**Band gaps in a set of crystals that contain oxygen**

Here we look at 12 crystals that contain oxygen. Their band gaps were calculated with PBEsol in ABINIT and are given in the table. We took the crystal structures as relaxed beforehand with PBE. The mean atomic mass in the table is not a result of the calculations. It follows directly from the formula.

| crystal | structure | mean atomic mass (u) | band gap (eV) |
|---|---|---|---|
| Ba2HfO4 | I4/mmm | 73.9 | 3.372 |
| SiGeO4 | Cmmm | 27.5 | 2.659 |
| Al2O3 | C2/m | 20.4 | 4.329 |
| SnO2 | P4_2/nmc | 50.2 | 0.660 |
| Na2MoO4 | spinel | 29.4 | 4.316 |
| ZrHfO4 | Pmmn | 55.6 | 4.141 |
| Li8HfO6 | R-3 | 22.0 | 5.358 |
| Ba2LuNbO6 | Fm-3m | 63.9 | 2.941 |
| In6PtGe2O9 | Fm-3m | 65.2 | 1.320 |
| Li2ZrO3 | C2/c | 25.5 | 3.853 |
| SiO2 | P4_12_12 | 20.0 | 5.510 |
| ZrTiPb2O6 | P4/mmm | 64.9 | 1.694 |

The band gap and the mean atomic mass mostly move in opposite directions here. Not every pair fits. Ba2HfO4 has a band gap of 3.372 eV and SnO2 one of 0.660 eV, so the band gap of Ba2HfO4 is larger, but the mean atomic mass of Ba2HfO4 is higher: 73.9 u, compared with 50.2 u for SnO2. The band gap spans from 0.660 eV for SnO2 to 5.510 eV for SiO2. The band gaps here come from PBEsol, which usually gives smaller values than those measured. Not every crystal in this set is necessarily one that can be made. Calculations like these do not settle that question, and some of the entries exist only on paper.